Crystals that contain calcium: volume per atom, formation energy and minimum direct gap

The volume per atom, formation energy and minimum direct gap below were calculated for 15 crystals that contain calcium with PBE, using the unnamed plane-wave code.

| crystal | volume per atom (Å³) | formation energy (eV/atom) | minimum direct gap (eV) |
|---|---|---|---|
| CaBe3O4 (P-62c) | 9.99 | -2.73 | 3.902 |
| Ca3Mg3N4 (P2/m) | 16.16 | -0.66 | 0.424 |
| SrCaAg4O4 (C2) | 18.90 | -1.17 | 1.423 |
| SrCaTi2O6 (I-42m) | 11.81 | -3.13 | 2.186 |
| Ca6GaN5 (P6_3/mcm) | 17.65 | -0.78 | 0.928 |
| Ca3BiP (P-6m2) | 36.79 | -0.79 | 0.176 |
| Ca2TaInO6 (P4/mmm) | 13.68 | -2.47 | 2.806 |
| RbCa2Nb3O10 (P4/mmm) | 14.76 | -2.76 | 2.106 |
| Ca4LiGaAs4 (Cm) | 24.55 | -1.00 | 0.247 |
| Ca3PbF8 (P4/mmm) | 14.93 | -3.52 | 4.728 |
| Ca2ScTaO6 (P4/mmm) | 13.14 | -3.04 | 2.096 |
| Ca2TaSbO6 (I4/m) | 13.97 | -2.43 | 1.722 |
| CaSnO3 (cubic perovskite) | 13.41 | -2.04 | 2.378 |
| Ca2NbBiO6 (Amm2) | 21.77 | -2.42 | 3.243 |
| NaCa2V3O10 (P4/mmm) | 12.27 | -2.47 | 0.709 |

A larger minimum direct gap tends to go with a lower formation energy. Ca2NbBiO6 and Ca2ScTaO6 break the pattern. The minimum direct gap of Ca2NbBiO6 is larger (3.243 eV against 2.096 eV), but its formation energy is higher (-2.42 eV/atom against -3.04 eV/atom). The tendency also fails for CaSnO3 and NaCa2V3O10. Although the minimum direct gap of CaSnO3 is larger (2.378 eV against 0.709 eV), its formation energy is higher (-2.04 eV/atom against -2.47 eV/atom).